The table lists electronic permittivity, band gap, effective hole mass and mean nearest-neighbour distance for 11 crystals that contain sulfur, all computed with r2SCAN+D3(BJ)-ATM in the unnamed code.

| crystal | structure | electronic relative permittivity | band gap (eV) | hole mass (mₑ) | mean nearest-neighbour distance (Å) |
|---|---|---|---|---|---|
| Zn3BeS4 | P-43m | 5.33 | 3.451 | 0.48 | 2.205 |
| AlS | P6_3mc | 5.32 | 1.783 | 0.72 | 2.306 |
| NbCu3S4 | P-43m | 6.27 | 1.823 | 0.79 | 2.323 |
| GaS | P6_3mc | 5.82 | 1.947 | 0.50 | 2.327 |
| AlGaAg2S4 | I-4 | 5.73 | 2.083 | 0.76 | 2.330 |
| NbCu3Se2S2 | Cmm2 | 6.73 | 1.615 | 0.66 | 2.349 |
| MoS2 | P6_3/mmc | 11.64 | 1.057 | 0.75 | 2.402 |
| WMoSeS3 | P3m1 | 11.42 | 1.038 | 0.77 | 2.426 |
| MgS | P6_3mc | 3.76 | 4.210 | 0.82 | 2.440 |
| Y2CdS4 | spinel | 5.55 | 1.567 | 0.56 | 2.605 |
| NaLuSeS | I4_1md | 5.61 | 2.267 | 0.53 | 2.709 |

Where the electronic permittivity is higher, the band gap is mostly smaller. Compare NbCu3S4 and Y2CdS4: the electronic permittivity of NbCu3S4 is higher (6.27 against 5.55), while its band gap is larger (1.823 eV against 1.567 eV). At 11.64, the electronic permittivity of MoS2 is the highest here. The electronic permittivity of MgS, 3.76, is the lowest. With almost equal electronic permittivity (5.33 and 5.32), Zn3BeS4 and AlS still differ clearly in band gap (3.451 eV and 1.783 eV).